Listed below are 8 crystals of space group P-6m2 together with their mean nearest-neighbour distance, elastic constant C44 and minimum optical phonon frequency. These quantities were computed with PET-OMat-S, and the calculations were run in UPET.

| crystal | mean nearest-neighbour distance (Å) | C44 (GPa) | min. optical phonon at Γ (cm⁻¹) |
|---|---|---|---|
| Ta2WN3 | 2.212 | 162 | 105 |
| Cr4GaSiC2 | 2.119 | 123 | 98 |
| TaNbCo4 | 2.497 | 76 | 42 |
| Mn2SiSn | 2.500 | 65 | 89 |
| Pt4SiGe | 2.545 | 49 | -150 |
| Ti6GaSb | 2.885 | 38 | 61 |
| CdNi4Ge | 2.436 | 11 | -67 |
| InNi3CuAg | 2.520 | 10 | -81 |

- In general, the minimum optical phonon frequency tends to be higher where the elastic constant C44 is higher.
- One deviation concerns Pt4SiGe and CdNi4Ge. The elastic constant C44 is higher for Pt4SiGe, at 49 GPa against 11 GPa, but the minimum optical phonon frequency of Pt4SiGe, -150 cm⁻¹, is lower than that of CdNi4Ge, -67 cm⁻¹.
- The elastic constant C44 ranges from 10 GPa for InNi3CuAg to 162 GPa for Ta2WN3.

The phonon frequencies are tabulated with imaginary values shown as negative. An imaginary frequency signifies that this form of the structure is not stable.